# Results on distance to the site's neighbours and substitution energy for bromine-doped crystals

For 11 bromine-doped crystals, the distance to the site's neighbours and substitution energy have been calculated with PBE, using GPAW. The results are collected in the table below.

| crystal | crystal structure | defect | mean distance to neighbours (Å) | substitution energy (eV) |
|---|---|---|---|---|
| Ca3TeC | Pm-3m | Br-doped, cell of 35 atoms | 3.6236 | 0.8 |
| BaCu2Se2 | I4/mmm | Br-doped, cell of 25 atoms | 3.3782 | 0.6 |
| Sn2SbCl | R-3m | Br-doped, cell of 28 atoms | 3.2563 | 0.2 |
| Ta4SeS | – | Br-doped, sheet, cell of 24 atoms | 3.2048 | 1.0 |
| BiSb3Te6 | – | Br-doped, sheet, cell of 20 atoms | 3.0722 | -0.1 |
| YCI | – | Br-doped, sheet, cell of 24 atoms | 2.9606 | -0.6 |
| GeS | – | Br-doped, sheet, cell of 32 atoms | 2.8823 | 0.9 |
| KNaLi2Se2 | P4mm | Br-doped, cell of 24 atoms | 2.7418 | 0.9 |
| GaTe | – | Br-doped, sheet, cell of 36 atoms | 2.7272 | 0.4 |
| Hf2S | Cmcm | Br-doped, −0.75% biaxial strain in the (11-20) plane, cell of 24 atoms | 2.7236 | 2.6 |
| Mg2ZnCl6 | – | Br-doped, sheet, cell of 27 atoms | 2.6361 | 0.4 |

For these crystals, distance to the site's neighbours and substitution energy appear to vary independently of each other.

The defects are neutral, and their energies refer to atoms exchanged with the pure elements.